Minimum direct gaps for a set of crystals that contain indium

I run HSE06 calculations in VASP for 8 crystals that contain indium, and the table shows the resulting minimum direct gaps. The structures come from an earlier relaxation with PBEsol, not with the method used here. No calculation goes into the mean atomic mass. The formula fixes it.

| crystal | minimum direct gap (eV) | mean atomic mass (u) |
|---|---|---|
| GaIn4Sb5 (I-4) | 0.5 | 113.78 |
| In3As2P (I-4m2) | 0.7 | 87.55 |
| Al2InAs3 (I-4m2) | 1.9 | 65.59 |
| AlIn2AsP2 (I-4m2) | 1.7 | 65.58 |
| GaIn2P3 (P3m1) | 1.4 | 65.38 |
| YIn3N4 (R-3m) | 1.8 | 61.17 |
| ScInN2 (C2/m) | 2.6 | 46.95 |
| Sc2AlInN4 (Pmmm) | 2.0 | 35.97 |

The minimum direct gap ranges from 0.5 eV for GaIn4Sb5 up to 2.6 eV for ScInN2. The mean atomic mass and the minimum direct gap mostly run against each other. A higher mean atomic mass usually comes with a smaller minimum direct gap. Al2InAs3 and GaIn2P3 go against this: Al2InAs3 has the higher mean atomic mass (65.59 u against 65.38 u), yet its minimum direct gap is larger, 1.9 eV against 1.4 eV. Averaged over the crystals that contain nitrogen, 3 in all, the minimum direct gap is 2.1 eV. For the rest it is 1.2 eV.